Survey of density, mean nearest-neighbour distance and formation energy in crystals of space group P3m1

This table collects the density, mean nearest-neighbour distance and formation energy of 10 crystals of space group P3m1. The values come from SevenNet-0 calculations carried out in SevenNet 0.13.0. Mean atomic masses are taken from the formulas, not from the calculations.

```
crystal      mean atomic mass (u)  density (g/cm³)  mean nearest-neighbour distance (Å)  formation energy (eV/atom)
Hg2AsI                        151             8.18                               2.8357                       -0.02
Al2In4Sb5As                   100             5.00                               2.7445                       -0.14
AlIn3N4                        53             6.06                               2.0730                       -0.24
Ti2Si3C5                       24             3.48                               1.9284                       -0.26
TiSi7C8                        21             3.28                               1.9015                       -0.28
Al5GaP6                        33             2.59                               2.3822                       -0.62
CdZnS2                         60             4.34                               2.4259                       -0.70
MgZn5Se3S3                     57             4.23                               2.4177                       -0.85
HfZnN2                         68             9.17                               2.0490                       -1.00
Ce2LuYO6                       64             7.38                               2.3022                       -3.43
```

Hg2AsI shows the largest mean nearest-neighbour distance of the set, 2.8357 Å, and TiSi7C8 the smallest, 1.9015 Å. Where the mean nearest-neighbour distance is larger, the mean atomic mass is mostly higher too. Al5GaP6 and HfZnN2 depart from this. Al5GaP6 has the larger mean nearest-neighbour distance (2.3822 Å against 2.0490 Å), yet its mean atomic mass is lower (33 u against 68 u).